This table gathers calculated values of defect formation energy, outward shift of the neighbours and maximum shift of a host atom for 8 point defects in crystals that contain magnesium. The calculations used SevenNet-0 and were run in SevenNet.

```
crystal    crystal structure                                               defect  defect formation energy (eV)  mean outward shift of neighbours (Å)  max. shift of a host atom (Å)
MgZnCd2O4                 Pm  O vacancy (next to 3 Cd and 1 Mg), cell of 31 atoms                          3.25                                 −0.14                          0.331
Mg2Si           antifluorite                  Mg-on-Si antisite, cell of 48 atoms                          1.75                                  0.14                          0.142
Mg2SiSnO6                 R3                  Mg-on-Sn antisite, cell of 40 atoms                          0.67                                  0.01                          0.157
MgZnSnO4                Imma                  Zn-on-Mg antisite, cell of 28 atoms                          2.51                                  0.00                          0.012
MgS                     P3m1           Mg vacancy (site 3 of 8), cell of 63 atoms                          5.14                                  0.19                          0.307
Mg2NCl                  R-3m                         Mg vacancy, cell of 27 atoms                          4.34                                  0.20                          0.202
RbKMg2F6              P4/mmm            F vacancy (site 1 of 3), cell of 29 atoms                          5.28                                  0.13                          0.131
Mg5ZnO6                P-6m2            O vacancy (site 2 of 4), cell of 35 atoms                          6.38                                  0.01                          0.107
```

The maximum shift of a host atom ranges from 0.012 Å for the Zn-on-Mg antisite in MgZnSnO4 to 0.331 Å for the O vacancy in MgZnCd2O4. The maximum shift of a host atom does not follow the outward shift of the neighbours in any obvious way here. All defects are treated as neutral, with energies given for exchange of atoms with the pure elements.